# Effective hole mass and effective electron mass for a set of crystals that contain zinc

Calculations with LDA in VASP 6.6.1 gave the effective hole mass and effective electron mass of 11 crystals that contain zinc, which are listed here.

```
crystal,structure,hole mass (mₑ),electron mass (mₑ)
Mg3ZnO4,P3m1,1.00,0.310
MgZn3C4N8,R-3m,0.72,0.651
CdZnS2,P3m1,0.40,0.138
MgZnSeS,P3m1,0.38,0.171
Zn5Se2S3,R3m,0.34,0.138
MgZnCd4SeS5,Pm,0.34,0.134
Mg2Zn3CdSe6,P31m,0.31,0.114
Zn5Hg3S8,Pm,0.27,0.105
Zn2TeSe,P3m1,0.20,0.089
Zn3Te2Se,P3m1,0.18,0.087
Zn4Si3GeAs8,P-4,0.13,0.161
```

- Where the effective electron mass is larger, the effective hole mass is usually larger as well.
- The tendency does not hold for Zn4Si3GeAs8 and Mg2Zn3CdSe6. Although Zn4Si3GeAs8 has the larger effective electron mass, 0.161 mₑ compared with 0.114 mₑ, its effective hole mass of 0.13 mₑ is smaller than the 0.31 mₑ of Mg2Zn3CdSe6.
- At 0.651 mₑ, the effective electron mass of MgZn3C4N8 is the largest in the set. That of Zn3Te2Se, 0.087 mₑ, is the smallest.
- The mean effective electron mass is 0.276 mₑ among the 5 crystals that contain magnesium and 0.120 mₑ among the others.